For 14 crystals of two elements we compute the density of states near the Fermi level, elastic constant C33 and Young's modulus with PBEsol in VASP 6.6.1. The table gives the values.

| crystal | structure | DOS within 0.2 eV of the Fermi level (states/eV per atom) | C33 (GPa) | Young's modulus (GPa) |
|---|---|---|---|---|
| Si3Pb | P-4m2 | 0.07 | 105 | 95 |
| Ta3Ga2 | P4/mbm | 0.32 | 301 | 301 |
| InPd | CsCl type | 0.35 | 158 | 93 |
| NbW2 | I4/mmm | 0.39 | 452 | 321 |
| Al2Co | I4/mmm | 0.47 | 210 | 186 |
| Zr3C2 | P-3m1 | 0.49 | 238 | 169 |
| HfAg | P4/nmm | 0.52 | 172 | 154 |
| MnAl2 | P4/mmm | 0.55 | 307 | 189 |
| Ba2Sb | I4/mmm | 0.70 | 69 | 40 |
| TiAl | P-3m1 | 0.75 | 239 | 158 |
| NbRe2 | CdI2 type | 0.81 | 473 | 346 |
| Ni4Mo | I4/m | 1.02 | 334 | 267 |
| Sc2Fe | I4/mcm | 1.04 | 156 | 61 |
| NiPd | P4/nmm | 1.39 | 251 | 209 |

- NbRe2 has the highest Young's modulus in the table (346 GPa), and Ba2Sb has the lowest Young's modulus (40 GPa).
- Sorting by Young's modulus, we find that the elastic constant C33 mostly rises along with it.
- Al2Co departs from this tendency. Its Young's modulus is higher than that of TiAl (186 GPa against 158 GPa), but its elastic constant C33 is lower (210 GPa against 239 GPa).